This entry holds the surface energy and work function of 10 films that contain niobium, as calculated with PBEsol in Quantum ESPRESSO.

```
crystal          crystal structure    film  surface energy (J/m²)  work function (eV)
Nb4N3(100)                  I4/mmm   6.5 Å                  1.936                3.41
Ta2NbC3(001)                  Cmcm   8.9 Å                  1.827                3.63
ZrNbN2(11-20)                P-6m2   4.6 Å                  2.669                3.70
TiNb3CN3(11-20)                R3m   7.7 Å                  2.786                3.71
Nb2RuWN3(100)                 Imm2   8.4 Å                  1.606                3.73
NbWC(11-20)                   P3m1   4.6 Å                  3.547                3.76
Nb3CN2(100)                   C2/m  14.1 Å                  3.093                3.88
ScNbGa2Sb2(010)               Amm2   7.9 Å                  1.147                4.30
Nb2W(001)                     Fmmm   6.9 Å                  2.469                4.61
NbW4(110)                   I4/mmm   4.5 Å                  3.312                4.61
```

Of all entries, NbWC(11-20) shows the highest surface energy (3.547 J/m²) and ScNbGa2Sb2(010) the lowest (1.147 J/m²). In this table I see no clear relation between work function and surface energy. With work functions of 3.71 eV and 3.73 eV, TiNb3CN3(11-20) and Nb2RuWN3(100) are close in work function, yet the surface energy is 2.786 J/m² for TiNb3CN3(11-20) and 1.606 J/m² for Nb2RuWN3(100).